### Tellurium vacancies: gap between filled and empty levels and defect formation energy

The table below lists gap between filled and empty levels and defect formation energy for 11 tellurium vacancies. All values were calculated with PBE in GPAW 26.7.0.

| crystal | crystal structure | defect | gap between filled and empty levels (eV) | defect formation energy (eV) |
|---|---|---|---|---|
| Cu3TeS3Cl | Cm | Te vacancy, +0.5% biaxial strain in the (11-20) plane, cell of 31 atoms | 0.000 | 1.6 |
| ZrTiTe2Se2 | – | Te vacancy (next to 2 Ti and 1 Zr), sheet, cell of 35 atoms | 0.000 | 1.3 |
| Bi2Sb2Te4SeS | – | Te vacancy (site 2 of 4), sheet, cell of 19 atoms | 0.000 | 1.7 |
| BaTiTe2H2 | Pmm2 | Te vacancy (10-fold site), +0.75% biaxial strain in the (100) plane, cell of 23 atoms | 0.055 | 1.6 |
| SnBiSbTe4 | – | Te vacancy (next to 3 Sb and 3 Sn), sheet, cell of 27 atoms | 0.106 | 1.8 |
| HgZnTe2 | P3m1 | Te vacancy (site 3 of 6), cell of 35 atoms | 0.244 | 1.7 |
| Ge7Te4SeS2 | Cm | Te vacancy (site 4 of 4), cell of 41 atoms | 0.344 | 2.2 |
| ScBi2SbTe4Se2 | – | Te vacancy (next to 1 Sb and 2 Sc), sheet, cell of 19 atoms | 0.394 | 2.1 |
| Zn2TeSe | P3m1 | Te vacancy (site 2 of 2), cell of 31 atoms | 0.803 | 2.8 |
| Mg2TeS | P-4m2 | Te vacancy, cell of 31 atoms | 1.246 | 3.2 |
| MgTe | Cmc2_1 | Te vacancy, +1.5% biaxial strain in the (10-10) plane, cell of 31 atoms | 1.586 | 1.9 |

The trend is positive. Crystals whose defect formation energy is higher usually show a larger gap between filled and empty levels. An exception: the Te vacancy in Bi2Sb2Te4SeS has a higher defect formation energy than the Te vacancy in BaTiTe2H2 (1.7 eV, 1.6 eV), but a smaller gap between filled and empty levels (0.000 eV, 0.055 eV).